# Crystals that contain aluminium, with calculated elastic constant C11, Poisson's ratio and estimated Vickers hardness

This table gives the elastic constant C11, Poisson's ratio and estimated Vickers hardness of 14 crystals that contain aluminium. The values come from PET-MAD-S 1.6 calculations run in UPET 0.3.1.

| crystal | structure | C11 (GPa) | Poisson's ratio | estimated Vickers hardness (GPa) |
|---|---|---|---|---|
| AlIn2Sb2As | I-4m2 | 83.31 | 0.297 | 3.46 |
| Al2InSb3 | P3m1 | 84.12 | 0.288 | 3.58 |
| AlGa4Sb5 | I-4m2 | 90.97 | 0.264 | 4.16 |
| Al2GaSb3 | P3m1 | 91.57 | 0.275 | 4.02 |
| Al2SbP | P-4m2 | 115.77 | 0.262 | 5.37 |
| AlIn5P6 | P-4m2 | 117.14 | 0.290 | 4.91 |
| Al3SbP2 | P3m1 | 118.07 | 0.271 | 5.52 |
| Al7As6P | R3 | 132.02 | 0.255 | 6.16 |
| AlGa2As2P | P3m1 | 133.95 | 0.245 | 6.41 |
| Al2InP3 | P3m1 | 134.16 | 0.274 | 5.96 |
| Al2GaAsP2 | I-4m2 | 143.87 | 0.246 | 6.87 |
| AlInB2P4 | R3m | 160.37 | 0.266 | 8.17 |
| Al5BP2N4 | P3m1 | 277.76 | 0.249 | 14.14 |
| AlB2PN2 | I-4m2 | 430.16 | 0.192 | 24.20 |

In most cases, the crystal with the higher Poisson's ratio has the lower estimated Vickers hardness. Some pairs break this pattern. Against the trend, the estimated Vickers hardness of Al2InP3 is higher than that of AlGa4Sb5, at 5.96 GPa against 4.16 GPa. This holds although the Poisson's ratio of Al2InP3 is higher, at 0.274 against 0.264. The comparison of AlInB2P4 with Al7As6P gives another counterexample. For Poisson's ratio, the values are 0.266 for AlInB2P4 and 0.255 for Al7As6P, so the Poisson's ratio of AlInB2P4 is higher. For estimated Vickers hardness, the values are 8.17 GPa for AlInB2P4 and 6.16 GPa for Al7As6P, so the estimated Vickers hardness of AlInB2P4 is higher. The Poisson's ratio ranges from 0.192 for AlB2PN2 to 0.297 for AlIn2Sb2As.